**Maximum zone-centre phonon frequency without LO shift, formation energy and mean nearest-neighbour distance of crystals of space group Amm2**

Calculated maximum zone-centre phonon frequency without LO shift, formation energy and mean nearest-neighbour distance of 9 crystals of space group Amm2 (PET-MAD-S 1.6, UPET). The mean atomic mass requires no calculation, only the formula.

```
crystal	max. phonon at Γ, no LO shift (cm⁻¹)	formation energy (eV/atom)	mean atomic mass (u)	mean nearest-neighbour distance (Å)
ZrTi7N4	634	-1.455	40.19	2.0686
Ba4Bi2PN	282	-0.825	126.53	3.0044
V2W5N7	608	-0.551	79.94	2.1414
In2W2BC	637	0.353	103.36	2.3357
Sc2InB3N6	1404	-0.253	26.77	1.5823
Ag3Sn4	156	0.143	114.06	2.9657
NaLiB2F8	1084	-3.178	16.96	1.5265
Hf3Ti2NbN6	628	-1.816	67.35	2.1620
SrCa3Zn2As4	335	-1.023	63.83	2.5524
```

At 3.0044 Å, the mean nearest-neighbour distance of Ba4Bi2PN is the largest mean nearest-neighbour distance in the table. At 1.5265 Å, that of NaLiB2F8 is the smallest mean nearest-neighbour distance. In most cases a crystal with a larger mean nearest-neighbour distance also has a higher mean atomic mass. The trend does not hold for SrCa3Zn2As4 and V2W5N7. SrCa3Zn2As4 has the larger mean nearest-neighbour distance, 2.5524 Å against 2.1414 Å, but its mean atomic mass is lower, 63.83 u against 79.94 u.